**Young's modulus and elastic constant C11 across a set of crystals of space group P4/nmm**

Using SevenNet-0 in SevenNet, Young's modulus and elastic constant C11 were calculated for 12 crystals of space group P4/nmm, and the table gives the results.

| crystal | Young's modulus (GPa) | C11 (GPa) |
|---|---|---|
| LaPbO | 41.2 | 87.0 |
| ZrNbN2 | 199.5 | 407.8 |
| LiLaSb2 | 56.6 | 93.8 |
| InAuBi | 20.2 | 61.8 |
| MnAlSi | 64.5 | 160.4 |
| TaAsO5 | 145.9 | 250.6 |
| InAuSn | 16.4 | 56.5 |
| BaZnNF | 51.5 | 86.4 |
| LaMnAs | 51.5 | 72.5 |
| BaSrHfSnO6 | 224.5 | 264.8 |
| Hf2Cu3 | 78.1 | 156.8 |
| LaHS | 92.3 | 139.0 |

Looking at the Young's modulus alone, the range runs from 16.4 GPa for InAuSn to 224.5 GPa for BaSrHfSnO6. As a rule, a higher elastic constant C11 goes with a higher Young's modulus in this table. Compare MnAlSi with LaHS: MnAlSi has the higher elastic constant C11, 160.4 GPa against 139.0 GPa, and still its Young's modulus (64.5 GPa) is lower than that of LaHS (92.3 GPa). On average, the Young's modulus is 137.2 GPa for the 3 crystals that contain oxygen and 70.1 GPa for the others.